Crystals that contain sodium, calculated band gaps

The table lists band gaps for 6 crystals that contain sodium, calculated with PBE+SOC in SIESTA 5.4.2. Relaxation of the structures was done earlier, with PBEsol. Mean atomic mass is taken from the formula alone.

<table>
<tr><th>crystal</th><th>band gap (eV)</th><th>mean atomic mass (u)</th></tr>
<tr><td>NaZnAs (P4/nmm)</td><td>0.45</td><td>54.4</td></tr>
<tr><td>Na3Sb (Fm-3m)</td><td>0.35</td><td>47.7</td></tr>
<tr><td>Na2O (antifluorite)</td><td>1.98</td><td>20.7</td></tr>
<tr><td>NaPb (P4/mmm)</td><td>0.00</td><td>115.1</td></tr>
<tr><td>NaZnSb (P4/nmm)</td><td>0.00</td><td>70.0</td></tr>
<tr><td>NaZnP (P4/nmm)</td><td>1.13</td><td>39.8</td></tr>
</table>

NaZnP 1.13 eV, NaZnAs 0.45 eV, NaZnSb 0.00 eV: going down the group, band gap decreases each time. A higher mean atomic mass generally goes with a smaller band gap here, though not in every case. Compare NaZnAs and Na3Sb. NaZnAs has a higher mean atomic mass (54.4 u vs 47.7 u), but its band gap is larger: 0.45 eV vs 0.35 eV.